### Crystals of space group Cm that contain sulfur: calculated band gap and formation energy

The table below lists the calculated band gap and formation energy of 9 crystals of space group Cm that contain sulfur. All values were obtained with PBE in SIESTA 5.4.2.

| crystal | band gap (eV) | formation energy (eV/atom) |
|---|---|---|
| Ta3VS10 | 0.0 | −0.668 |
| Cd10Te8SeS | 0.4 | −0.427 |
| Ge2TeS | 0.7 | −0.161 |
| Mg3SnPb2Se3S3 | 0.8 | −0.937 |
| ZnPb4Te3S2 | 0.9 | −0.411 |
| Mg5Zn3TeSeS6 | 1.4 | −1.098 |
| Zn4Se3S | 1.4 | −0.686 |
| Li2TiCu2S4 | 1.5 | −0.981 |
| Mg8TeSeS6 | 1.8 | −1.334 |

There is a broad tendency for the band gap to be smaller in crystals whose formation energy is higher. Compare Ge2TeS with Ta3VS10. The formation energy is higher for Ge2TeS (−0.161 eV/atom against −0.668 eV/atom), but the band gap of Ge2TeS is larger (0.7 eV against 0.0 eV). Averaged over the 3 crystals that contain magnesium, the formation energy is −1.123 eV/atom, compared with −0.556 eV/atom for the remaining ones. The band gaps reported here come from PBE, which usually gives smaller values than measurement.